**Films that contain aluminium and their calculated surface energy, work function and density of states near the Fermi level**

The following table contains surface energy, work function and density of states near the Fermi level for 15 films that contain aluminium. The values were calculated with VASP 6.6.1 at the PBEsol level.

```
crystal           crystal structure    film  surface energy (J/m²)  work function (eV)  DOS within 0.2 eV of the Fermi level (states/eV per atom)
Al4RuMo(010)                   Cmmm   8.5 Å                   1.12                3.84                                                       0.28
BaAl2In2(010)                  Imm2   9.5 Å                   0.72                3.68                                                       0.56
Al2CuRu(110)                 P4/mmm   4.3 Å                   1.92                4.78                                                       0.63
Al3Cu2(101)                  I4/mmm   8.2 Å                   1.32                4.41                                                       0.38
Al3Cu2Ag(110)                  P2/m   9.5 Å                   0.87                4.34                                                       0.26
Al2Ni(100)                     C2/m  12.6 Å                   1.61                4.46                                                       0.46
Li9Al4(001)                    C2/m  15.5 Å                   0.76                2.92                                                       0.27
AlCo(001)                     P2_13  13.6 Å                   2.40                4.59                                                       1.04
VAl(11-20)                  WC type   5.5 Å                   2.07                4.14                                                       1.11
Al6Cu(100)                     C2/m  16.8 Å                   1.10                4.24                                                       0.41
Sc2Al(10-10)               P6_3/mmc  12.6 Å                   1.56                3.70                                                       1.05
AlPt3(101)                   I4/mcm   8.9 Å                   1.99                5.28                                                       0.87
Ti6Al5Ga(001)                  C2/m  17.8 Å                   1.84                4.11                                                       0.94
Al5NiCu2Ag2(010)                 Cm   4.1 Å                   1.35                4.52                                                       0.63
TiAl4Mo(001)                   C2/m  18.1 Å                   1.86                4.26                                                       0.50
```

Where the surface energy is higher, the density of states near the Fermi level is, as a rule, higher too. An exception is formed by Al4RuMo(010) and BaAl2In2(010): the surface energy of Al4RuMo(010) (1.12 J/m²) is higher than that of BaAl2In2(010) (0.72 J/m²), yet its density of states near the Fermi level (0.28 states/eV per atom) is lower than that of BaAl2In2(010) (0.56 states/eV per atom). Also inconsistent with the tendency are the values for Al2CuRu(110) and Sc2Al(10-10). The density of states near the Fermi level of Al2CuRu(110) is lower (0.63 states/eV per atom against 1.05 states/eV per atom), even though Al2CuRu(110) has the higher surface energy (1.92 J/m² against 1.56 J/m²).